Crystals that contain copper: computed density of states near the Fermi level, formation energy and Fermi velocity

We calculated the density of states near the Fermi level, formation energy and Fermi velocity of 13 crystals that contain copper. The method was PBEsol, and the program was Quantum ESPRESSO. The results are in the table.

| crystal | DOS within 0.2 eV of the Fermi level (states/eV per atom) | formation energy (eV/atom) | mean Fermi velocity (×10⁵ m/s) |
|---|---|---|---|
| CuRu (Cmmm) | 1.29 | 0.42 | 3.58 |
| ZrCu (WC type) | 0.94 | 0.16 | 3.51 |
| NiCu2Ir (Cm) | 1.08 | 0.10 | 2.37 |
| Cu2PtIr (R3m) | 0.94 | 0.04 | 3.49 |
| CoCuSn2 (P-3m1) | 0.63 | -0.06 | 5.48 |
| AlNiCu2 (R3m) | 0.45 | -0.10 | 5.36 |
| TiCuAgRu (P4mm) | 0.33 | -0.12 | 3.78 |
| AlCuAg (I4mm) | 0.22 | -0.13 | 11.05 |
| AlCu3 (Fm-3m) | 0.27 | -0.18 | 11.68 |
| ScZrCu2 (P4/mmm) | 1.09 | -0.19 | 2.74 |
| ScAlCdCu (F-43m) | 0.36 | -0.22 | 6.46 |
| TiNi2Cu (Heusler) | 0.92 | -0.30 | 3.32 |
| TiCu2Pt (Heusler) | 1.09 | -0.35 | 2.92 |

The density of states near the Fermi level was highest for CuRu (1.29 states/eV per atom) and lowest for AlCuAg (0.22 states/eV per atom). We saw a tendency in the table. Where the density of states near the Fermi level was higher, the Fermi velocity was mostly lower. The tendency failed for CuRu and NiCu2Ir. CuRu had a higher density of states near the Fermi level (1.29 states/eV per atom against 1.08 states/eV per atom). But its Fermi velocity of 3.58 ×10⁵ m/s was higher than the 2.37 ×10⁵ m/s of NiCu2Ir. The 4 crystals that contain aluminium had a mean density of states near the Fermi level of 0.33 states/eV per atom. The others averaged 0.92 states/eV per atom.